Listed below are the density of states near the Fermi level, Fermi velocity and lattice parameter a of 12 crystals with the bcc structure. All values were calculated with rev-vdW-DF2 in VASP 6.6.1.

```json
[
  {"crystal": "Mn", "DOS within 0.2 eV of the Fermi level (states/eV per atom)": 2.050, "mean Fermi velocity (×10⁵ m/s)": 2.8, "a (Å)": 2.772},
  {"crystal": "Co", "DOS within 0.2 eV of the Fermi level (states/eV per atom)": 1.526, "mean Fermi velocity (×10⁵ m/s)": 3.1, "a (Å)": 2.780},
  {"crystal": "Li", "DOS within 0.2 eV of the Fermi level (states/eV per atom)": 0.481, "mean Fermi velocity (×10⁵ m/s)": 8.4, "a (Å)": 3.443},
  {"crystal": "Ag", "DOS within 0.2 eV of the Fermi level (states/eV per atom)": 0.282, "mean Fermi velocity (×10⁵ m/s)": 13.8, "a (Å)": 3.260},
  {"crystal": "W", "DOS within 0.2 eV of the Fermi level (states/eV per atom)": 0.463, "mean Fermi velocity (×10⁵ m/s)": 8.3, "a (Å)": 3.163},
  {"crystal": "Mo", "DOS within 0.2 eV of the Fermi level (states/eV per atom)": 0.628, "mean Fermi velocity (×10⁵ m/s)": 7.9, "a (Å)": 3.145},
  {"crystal": "Fe", "DOS within 0.2 eV of the Fermi level (states/eV per atom)": 0.976, "mean Fermi velocity (×10⁵ m/s)": 4.1, "a (Å)": 2.807},
  {"crystal": "Rb", "DOS within 0.2 eV of the Fermi level (states/eV per atom)": 0.897, "mean Fermi velocity (×10⁵ m/s)": 7.2, "a (Å)": 5.554},
  {"crystal": "Ru", "DOS within 0.2 eV of the Fermi level (states/eV per atom)": 1.961, "mean Fermi velocity (×10⁵ m/s)": 3.7, "a (Å)": 3.032},
  {"crystal": "Cr", "DOS within 0.2 eV of the Fermi level (states/eV per atom)": 0.707, "mean Fermi velocity (×10⁵ m/s)": 5.3, "a (Å)": 2.821},
  {"crystal": "V", "DOS within 0.2 eV of the Fermi level (states/eV per atom)": 1.775, "mean Fermi velocity (×10⁵ m/s)": 4.0, "a (Å)": 2.976},
  {"crystal": "Nb", "DOS within 0.2 eV of the Fermi level (states/eV per atom)": 1.543, "mean Fermi velocity (×10⁵ m/s)": 5.5, "a (Å)": 3.302}
]
```

- Where the lattice parameter a is larger, the Fermi velocity is mostly higher as well.
- One exception is Rb, whose lattice parameter a (5.554 Å) is larger than that of Ag (3.260 Å) while its Fermi velocity (7.2 ×10⁵ m/s) is lower than that of Ag (13.8 ×10⁵ m/s).
- The same holds for Ru and Fe: although the lattice parameter a of Ru (3.032 Å) is larger than that of Fe (2.807 Å), the Fermi velocity of Ru (3.7 ×10⁵ m/s) is lower than that of Fe (4.1 ×10⁵ m/s).
- Among these crystals, Rb has the largest lattice parameter a, at 5.554 Å, and Mn the smallest lattice parameter a, at 2.772 Å.